# Results for the change in volume per atom, substitution energy and distance to the site's neighbours of tantalum-doped crystals that contain oxygen

For 14 tantalum-doped crystals that contain oxygen, the change in volume per atom, substitution energy and distance to the site's neighbours were computed at the MACE-MPA-0 level with MACE. The values are given in the table.

| crystal | crystal structure | defect | change in volume (%) | substitution energy (eV) | mean distance to neighbours (Å) |
|---|---|---|---|---|---|
| TiCdAg2O4 | P-3m1 | Ta-doped, cell of 32 atoms | 1.752 | 1.65 | 2.0560 |
| HfSiO4 | I4_1/amd | Ta-doped, cell of 36 atoms | −0.521 | 2.62 | 2.1468 |
| ZrHfO4 | Pban | Ta-doped, cell of 24 atoms | −1.563 | 1.64 | 2.1974 |
| SrZrO3 | Pnma | Ta-doped, cell of 40 atoms | −0.874 | 1.09 | 2.0288 |
| HfO2 | P4_2/nmc | Ta-doped, +0.5% biaxial strain in the (001) plane, cell of 24 atoms | −0.194 | 2.00 | 1.9427 |
| Hf3TiO8 | I-42m | Ta-doped, cell of 24 atoms | −1.428 | 2.16 | 2.1285 |
| ZrTi3O8 | C222 | Ta-doped, cell of 36 atoms | 1.503 | 0.26 | 1.9943 |
| NaLiNb2O6 | R3 | Ta-doped, cell of 40 atoms | −0.391 | −1.17 | 1.9153 |
| ZnO | wurtzite | Ta-doped, cell of 36 atoms | 4.319 | 0.54 | 1.8974 |
| SrTiO3 | cubic perovskite | Ta-doped, cell of 35 atoms | 1.615 | 0.01 | 1.9937 |
| ZrTi2Pb3O9 | Cmm2 | Ta-doped, cell of 30 atoms | −3.555 | 0.49 | 1.8659 |
| HfTiO4 | P2_12_12 | Ta-doped, cell of 24 atoms | −0.400 | 1.65 | 2.0158 |
| Ba2ZrTiO6 | Fm-3m | Ta-doped, cell of 40 atoms | −0.793 | 0.67 | 2.0367 |
| Hf2SiGeO8 | I-4 | Ta-doped, cell of 24 atoms | −1.291 | 2.16 | 2.1534 |

In general, a larger distance to the site's neighbours went together with a higher substitution energy, although not in every case. The comparison of Ta-doped Ba2ZrTiO6 with Ta-doped HfO2 ran counter to this: a distance to the site's neighbours of 2.0367 Å against 1.9427 Å came with a substitution energy of 0.67 eV against 2.00 eV, so the substitution energy of Ta-doped Ba2ZrTiO6 was lower. The substitution energy ranged from −1.17 eV for Ta-doped NaLiNb2O6 to 2.62 eV for Ta-doped HfSiO4. The 6 crystals that contain hafnium had a mean substitution energy of 2.04 eV, compared with 0.44 eV for the others. All defects were neutral. Defect energies were calculated with the pure elements as the source and sink of exchanged atoms.